Calculations with r2SCANh in VASP were carried out for 12 crystals of two elements. The table gives the resulting band gaps. Mean atomic masses are included for reference. They follow from the formula and are not outputs of the calculations.

```
crystal,structure,band gap (eV),mean atomic mass (u)
NaH,rock salt,5.1,12
SiS2,Ibam,3.9,31
BAs,zinc blende,2.0,43
BeSe,zinc blende,3.7,44
SrO,P6_3/mmc,3.8,52
KBr,CsCl type,5.4,60
CaSe,rock salt,3.1,60
NaI,rock salt,5.0,75
PtS2,CdI2 type,1.4,86
GaSb,zinc blende,1.0,96
WSe2,P6_3/mmc,1.6,114
PtSe2,CdI2 type,0.6,118
```

Of the crystals in the table, KBr has the largest band gap at 5.4 eV, and PtSe2 the smallest at 0.6 eV. A higher mean atomic mass mostly goes together with a smaller band gap in this table. Not every pair follows the trend, however. NaI has a higher mean atomic mass than BAs, with 75 u compared with 43 u, but its band gap of 5.0 eV is larger than the 2.0 eV of BAs.